**Tabulated distance to the site's neighbours and change in volume per atom of point defects in crystals that contain carbon**

The table below lists the distance to the site's neighbours and change in volume per atom of 9 point defects in crystals that contain carbon, as calculated with MACE-MPA-0 in MACE.

```
crystal     crystal structure                      defect  mean distance to neighbours (Å)  change in volume (%)
Sc3V3Tl2C2              P-4m2                      25% Au                           3.0753                 -1.41
SnC                    P6_3mc                    4.17% Ga                           2.1148                 -1.17
Si3PbC4                  P3m1  Fe-doped, cell of 32 atoms                           1.8887                 -0.19
TaNbCN                   P3m1                     11.1% O                           2.3030                  0.36
Nb2GaC               P6_3/mmc  Sn-doped, cell of 32 atoms                           3.0462                  1.13
Si6GeC5                    Cm  Sb-doped, cell of 48 atoms                           2.4498                  1.32
Zr2CN                  P4/mmm   B-doped, cell of 32 atoms                           2.3628                  1.53
Ta2Nb4C3N3               P3m1                    11.1% Si                           2.4116                  2.46
Si2GeC                   P3m1   P-doped, cell of 36 atoms                           2.3276                  5.73
```

Of the crystals in the table, P-doped Si2GeC has the largest change in volume per atom, at 5.73 %, and Sc3V3Tl2C2 with 25% Au has the smallest, at -1.41 %. Within this set of crystals, the change in volume per atom shows no evident dependence on the distance to the site's neighbours.